This table holds mean nearest-neighbour distance, effective electron mass and minimum direct gap for 12 sheets that contain selenium, all calculated in CP2K at the LDA level.

```
crystal              form  mean nearest-neighbour distance (Å)  electron mass (mₑ)  minimum direct gap (eV)
BiPTe2Se     single layer                               2.8347               0.089                     0.91
BiSbTe2Se        2 layers                               2.9641               0.092                     0.47
SnSb2Te2Se2  single layer                               2.9011               0.113                     0.52
GaInSe2          4 layers                               2.5376               0.135                     0.60
InSbSe3      single layer                               2.7401               0.138                     1.23
In4TeSeS2    single layer                               2.5605               0.194                     1.33
Ga4Se3S      single layer                               2.3893               0.205                     2.24
SnSe2            2 layers                               2.6935               0.291                     0.94
ZnSnSe2      single layer                               2.5272               0.385                     1.27
Al4TeSeS2    single layer                               2.3587               0.415                     1.39
MoSe2            2 layers                               2.5100               0.600                     1.55
Sc2TeSeS     single layer                               2.6064               0.706                     1.23
```

The largest minimum direct gap in the table belongs to Ga4Se3S (2.24 eV), the smallest to BiSbTe2Se (0.47 eV). In most pairs of crystals, the one with the larger mean nearest-neighbour distance has the smaller minimum direct gap.

InSbSe3 and GaInSe2 break the pattern. Mean nearest-neighbour distance: 2.7401 Å for InSbSe3, 2.5376 Å for GaInSe2. Minimum direct gap: 1.23 eV for InSbSe3, 0.60 eV for GaInSe2, so the minimum direct gap of InSbSe3 is larger. The 4 crystals that contain sulfur have a mean minimum direct gap of 1.55 eV. The others average 0.94 eV.